### Surface energy, electron affinity and ionisation energy of films with (11-20) faces that contain arsenic

I ran 17 films with (11-20) faces that contain arsenic through VASP at the PBE level. The table gives their surface energy, electron affinity and ionisation energy.

```
crystal,crystal structure,film,surface energy (J/m²),electron affinity (eV),ionisation energy (eV)
B2SbAs(11-20),R3m,7.2 Å,1.149,4.609,4.97
Al3Ga2As2P3(11-20),R3m,5.9 Å,0.790,4.975,5.44
CeAg2As2(11-20),P-3m1,8.7 Å,0.789,4.067,4.18
AlGa2As3(11-20),P3m1,6.1 Å,0.650,4.781,5.13
GaInAsN(11-20),P3m1,5.7 Å,0.562,4.693,5.12
Al4BiSbAs2(11-20),R3m,6.4 Å,0.526,4.860,4.88
Ga3SbAsP(11-20),P3m1,6.2 Å,0.516,4.641,5.00
MgSnAs2(11-20),R3m,6.5 Å,0.512,4.920,5.00
Al2Ga3As4P(11-20),R3m,4.0 Å,0.504,3.660,5.45
Al3Ga2SbAs4(11-20),R3m,4.1 Å,0.458,3.681,5.36
Ga2InSbAs2(11-20),P3m1,8.6 Å,0.423,3.946,4.76
Al3Ga2Sb4As(11-20),R3m,4.3 Å,0.407,3.729,5.08
In5As3P2(11-20),R3m,4.3 Å,0.387,3.570,5.22
Al2BiAs(11-20),R3m,4.3 Å,0.354,3.507,5.07
Mg2AsI(11-20),R3m,6.7 Å,0.315,3.554,4.91
GaInBAs3(11-20),P3m1,7.9 Å,0.213,4.127,4.79
CaCdAsCl(11-20),P-6m2,4.7 Å,0.149,2.753,4.75
```

For ionisation energy, Al2Ga3As4P(11-20) is at the top with 5.45 eV. CeAg2As2(11-20) is at the bottom with 4.18 eV. I looked for a relation between surface energy and ionisation energy. In this table there isn't a clear one. The mean ionisation energy is 5.28 eV for the 4 crystals that contain phosphorus. For all others it is 4.92 eV. For CeAg2As2(11-20) the surface energy is 0.789 J/m², for Al3Ga2As2P3(11-20) it is 0.790 J/m², so nearly the same. The ionisation energy is 4.18 eV for CeAg2As2(11-20) but 5.44 eV for Al3Ga2As2P3(11-20).